The 7 crystals of space group P-43m in the following table are characterised by their band gap, net spin moment per atom, density and mean nearest-neighbour distance, each value being the result of a calculation with PBE in VASP.

| crystal | band gap (eV) | net moment per atom (μB) | density (g/cm³) | mean nearest-neighbour distance (Å) |
|---|---|---|---|---|
| Rb4MoS4 | 0.376 | 0.2 | 3.042 | 2.79 |
| Rb4VS4 | 0.000 | 0.1 | 2.868 | 2.73 |
| V3MnFe4Co4Si4 | 0.000 | 0.6 | 7.214 | 2.43 |
| VMn3Fe4Co4Si4 | 0.000 | 0.9 | 7.389 | 2.41 |
| Fe4As | 0.000 | 1.8 | 6.499 | 2.24 |
| MgCu3O4 | 0.000 | 0.3 | 4.879 | 1.97 |
| Fe4C | 0.000 | 1.7 | 6.906 | 1.79 |

- The mean nearest-neighbour distance broadly moves against the net spin moment per atom, so that crystals whose net spin moment per atom is larger tend to have a mean nearest-neighbour distance that is smaller.
- A departure from this tendency is seen for VMn3Fe4Co4Si4 and MgCu3O4. Of the two, VMn3Fe4Co4Si4 has the larger net spin moment per atom, 0.9 μB compared with 0.3 μB, whereas its mean nearest-neighbour distance, 2.41 Å, is larger than the 1.97 Å of MgCu3O4.
- Among these crystals the mean nearest-neighbour distance is largest for Rb4MoS4, at 2.79 Å, and smallest for Fe4C, at 1.79 Å.

Calculations with PBE commonly underestimate band gaps compared with measurement.